Calculated density of states near the Fermi level, band gap and volume per atom of crystals of four elements

Using GPAW at the MS2 level, the density of states near the Fermi level, band gap and volume per atom were worked out for 9 crystals of four elements, as the table shows.

```
crystal,structure,DOS within 0.2 eV of the Fermi level (states/eV per atom),band gap (eV),volume per atom (Å³)
CoNi3Si2Ge2,Pm,0.28,0.0,12.35
Zr3Ru2WSi3,Amm2,0.35,0.0,15.97
Ni2Cu3AgSn2,R3m,0.38,0.0,13.98
Ga3InAs2N2,Pm,0.11,0.0,17.94
Ni2Ir2Si3Ge,Pm,0.22,0.0,13.50
Si3Ge2SnC2,Cm,0.22,0.0,15.87
Si3Ge2PbC2,Cm,0.25,0.0,17.96
GaB2SbN4,Amm2,0.10,0.0,9.72
Ta4NbVC4,C2/m,0.34,0.0,12.23
```

The densities of states near the Fermi level did not follow the volumes per atom in any evident way.